### C-axis lattice thermal conductivity at 300 K, band gap and longitudinal speed of sound, computed for crystals of space group R3m that contain selenium

This table lists c-axis lattice thermal conductivity at 300 K, band gap and longitudinal speed of sound for 11 crystals of space group R3m that contain selenium, all calculated with PBEsol in the unnamed plane-wave code.

```
crystal      c-axis lattice thermal conductivity at 300 K (W/(m K))  band gap (eV)  longitudinal speed of sound (km/s)
Hg5Te4Se                                                          1           0.00                                2.79
Cd4HgTe3Se2                                                       1           0.00                                3.19
SnPb3Te2Se2                                                       1           0.19                                3.34
ZnCd4Te3Se2                                                       3           0.22                                3.42
MgCd4Te3Se2                                                       3           0.26                                3.41
Cd5Te4Se                                                          4           0.35                                3.26
MgPb3Te2Se2                                                       1           0.42                                3.33
CdPb3Te2Se2                                                       1           0.47                                3.12
Zn5Te2Se3                                                         8           0.50                                4.09
Zn3CdSeS3                                                        12           1.43                                4.76
Zn3BeSeS3                                                        18           2.35                                5.53
```

Zn3BeSeS3 has the highest longitudinal speed of sound here, 5.53 km/s. At the other end is Hg5Te4Se, with 2.79 km/s. In most cases, a crystal with a higher c-axis lattice thermal conductivity at 300 K also has a higher longitudinal speed of sound. It doesn't hold for Cd5Te4Se compared with SnPb3Te2Se2. Its c-axis lattice thermal conductivity at 300 K is higher (4 W/(m K) against 1 W/(m K)), yet its longitudinal speed of sound, at 3.26 km/s, is lower than that of SnPb3Te2Se2, at 3.34 km/s. Not all of these crystals are known to be makeable. Some exist only on paper, and calculations like these don't settle the question.